Surface energy and mean nearest-neighbour distance of films with (110) faces from calculation

For this numerical experiment the surface energy and mean nearest-neighbour distance of 7 films with (110) faces were calculated with PET-OMat-S, using UPET, and the results are collected in the following table.

| crystal | crystal structure | film | surface energy (J/m²) | mean nearest-neighbour distance (Å) |
|---|---|---|---|---|
| Ag5Au4(110) | I4/mmm | 6.1 Å | 0.80 | 2.8944 |
| Al(110) | fcc | 4.3 Å | 0.97 | 2.8355 |
| InP(110) | rock salt | 7.7 Å | 0.51 | 2.6341 |
| SrSi2(110) | I4_1/amd | 4.7 Å | 0.62 | 2.6207 |
| GaAs(110) | zinc blende | 16.1 Å | 0.55 | 2.4784 |
| ZnSe(110) | zinc blende | 11.9 Å | 0.31 | 2.4441 |
| LiCl(110) | rock salt | 7.2 Å | 0.28 | 2.3630 |

At the upper end of the mean nearest-neighbour distance values stands Ag5Au4(110) with 2.8944 Å, and at the lower end stands LiCl(110) with 2.3630 Å. On the whole, the surface energy is higher where the mean nearest-neighbour distance is larger, even if not every pair of crystals follows this pattern. One pair that departs from this trend is Ag5Au4(110) and Al(110). Although the mean nearest-neighbour distance of Ag5Au4(110) is larger (2.8944 Å compared with 2.8355 Å), its surface energy of 0.80 J/m² is lower than the 0.97 J/m² found for Al(110).